The data set contains 9 point defects in crystals that contain germanium. For each, the distance to the site's neighbours, substitution energy and maximum gap near the Fermi level were calculated with PBEsol, using VASP.

<table>
<tr><th>crystal</th><th>crystal structure</th><th>defect</th><th>mean distance to neighbours (Å)</th><th>substitution energy (eV)</th><th>max. gap near the Fermi level (eV)</th></tr>
<tr><td>Si2GeN4</td><td>Cc</td><td>Ga-doped, cell of 28 atoms</td><td>1.889</td><td>0.8</td><td>3.451</td></tr>
<tr><td>Si3GeO8</td><td>Cmmm</td><td>F-doped, cell of 24 atoms</td><td>2.000</td><td>2.7</td><td>2.726</td></tr>
<tr><td>ZrHfGe2O8</td><td>I-4m2</td><td>Al-doped, cell of 36 atoms</td><td>1.749</td><td>-0.7</td><td>4.159</td></tr>
<tr><td>Si5Ge</td><td>P2/m</td><td>As-doped, cell of 24 atoms</td><td>2.450</td><td>0.4</td><td>0.248</td></tr>
<tr><td>GeO2</td><td>P3_121</td><td>In-doped, cell of 27 atoms</td><td>2.035</td><td>3.5</td><td>2.900</td></tr>
<tr><td>ZnGeCS</td><td>I2_12_12_1</td><td>Se-doped, cell of 32 atoms</td><td>2.441</td><td>0.5</td><td>0.411</td></tr>
<tr><td>SiGeO4</td><td>Cmmm</td><td>Bi-doped, cell of 24 atoms</td><td>2.121</td><td>5.3</td><td>0.889</td></tr>
<tr><td>Si4Ge</td><td>R3m</td><td>Sn-doped, cell of 30 atoms</td><td>2.533</td><td>0.5</td><td>0.362</td></tr>
<tr><td>Si2Ge</td><td>P3m1</td><td>Ga-doped, cell of 24 atoms</td><td>2.413</td><td>0.4</td><td>0.282</td></tr>
</table>

As a tendency, the distance to the site's neighbours is smaller for crystals whose maximum gap near the Fermi level is larger. The tendency does not hold for In-doped GeO2 and F-doped Si3GeO8. Although the maximum gap near the Fermi level of In-doped GeO2 is larger (2.900 eV compared with 2.726 eV), its distance to the site's neighbours, 2.035 Å, is larger than that of F-doped Si3GeO8, 2.000 Å. Al-doped ZrHfGe2O8 shows the largest maximum gap near the Fermi level in the set, 4.159 eV, while As-doped Si5Ge shows the smallest, 0.248 eV.

Each defect is neutral. The reference for its energy is the exchange of atoms with the pure elements.